Below are 10 crystals of three elements. The maximum zone-centre phonon frequency without LO shift, minimum optical phonon frequency and mean nearest-neighbour distance shown for them are GFN1-xTB results from tblite 0.8.0. Keep in mind that the mean atomic mass is not computed. It is fixed by the formula.

```
crystal   structure  mean atomic mass (u)  max. phonon at Γ, no LO shift (cm⁻¹)  min. optical phonon at Γ (cm⁻¹)  mean nearest-neighbour distance (Å)
In5AsP4         I-4                  77.3                                 347.7                               59                                2.588
Ga3AlAs4         Cm                  67.0                                 323.4                               45                                2.458
Al5As4P         R3m                  46.6                                 418.2                               39                                2.401
In7As6P          R3                  91.7                                 325.6                               34                                2.613
Si7GeSn2       Imm2                  50.7                                 460.4                               31                                2.453
HfW3S8        P-6m2                  82.2                                 424.7                               15                                2.446
Si7GeSn4         Pm                  62.0                                 495.0                               14                                2.445
In5SbAs4       Imm2                  99.6                                 231.1                              −30                                2.651
Al4BiP3        Amm2                  51.2                                 345.3                              −53                                2.488
B7SbN8         Cmm2                  19.3                                1477.6                             −551                                1.495
```

In5SbAs4 has the largest mean nearest-neighbour distance here, 2.651 Å. B7SbN8 has the smallest, 1.495 Å. Now compare the maximum zone-centre phonon frequency without LO shift with the mean nearest-neighbour distance. Crystals whose maximum zone-centre phonon frequency without LO shift is higher mostly have a smaller mean nearest-neighbour distance. This is a tendency, not a strict rule.

In5AsP4 and Ga3AlAs4 break the pattern. The maximum zone-centre phonon frequency without LO shift of In5AsP4 is higher: 347.7 cm⁻¹ against 323.4 cm⁻¹. But its mean nearest-neighbour distance is larger: 2.588 Å against 2.458 Å. One more exception involves Si7GeSn2 and Al5As4P. On maximum zone-centre phonon frequency without LO shift, Si7GeSn2 is ahead with the higher value: 460.4 cm⁻¹ against 418.2 cm⁻¹. On mean nearest-neighbour distance, though, Si7GeSn2 comes out larger: 2.453 Å against 2.401 Å. Here is how to read a minus sign in this table. It marks an imaginary phonon frequency. An imaginary frequency means the structure is not stable in this form.